## Table of calculated degree of spin polarisation near the Fermi level, maximum atomic spin moment and Fermi velocity for crystals that contain titanium

Listed below are the degree of spin polarisation near the Fermi level, maximum atomic spin moment and Fermi velocity of 10 crystals that contain titanium, as calculated with LDA using FLEUR. Prior to these calculations, all structures had been relaxed with PBEsol. Mean atomic masses were obtained from the chemical formulas rather than from the calculations.

```
crystal      structure  degree of spin polarisation (%)  mean atomic mass (u)  max. spin moment of an atom (μB)  mean Fermi velocity (×10⁵ m/s)
TiGaFe2        Heusler                             65.9                 57.32                              0.51                           1.957
TiVFe2          P4/mmm                             43.0                 52.62                              0.36                           2.175
TiCrCN             R3m                             36.3                 31.47                              0.53                           2.059
TiMnCo2        Heusler                             23.9                 55.17                              2.84                           2.567
HfTiSi    half-Heusler                             19.6                 84.81                              0.72                           1.944
Ti2MnFe         P4/mmm                             17.7                 51.63                              0.42                           3.556
TiCo2Ni         P4/mmm                             12.9                 56.11                              0.56                           2.184
TiCoNiIr          Pmmm                              3.6                 89.43                              0.23                           2.817
TiTaCoRu          Pmmm                              2.8                 97.20                              0.87                           3.038
Ti3Mn       Cu3Au type                              1.8                 49.63                              1.54                           2.832
```

The degree of spin polarisation near the Fermi level is highest for TiGaFe2 (65.9 %) and lowest for Ti3Mn (1.8 %). The degrees of spin polarisation near the Fermi level and Fermi velocities in the table are broadly anticorrelated: crystals with a higher degree of spin polarisation near the Fermi level mostly show a lower Fermi velocity. This trend is not followed by TiVFe2 and HfTiSi. For TiVFe2, the degree of spin polarisation near the Fermi level is 43.0 % and the Fermi velocity is 2.175 ×10⁵ m/s, while for HfTiSi they are 19.6 % and 1.944 ×10⁵ m/s. Thus the degree of spin polarisation near the Fermi level of TiVFe2 is higher, but its Fermi velocity is higher. Among the crystals in the table, 3 contain iron. Their mean degree of spin polarisation near the Fermi level is 42.2 %, while that of the others is 14.4 %.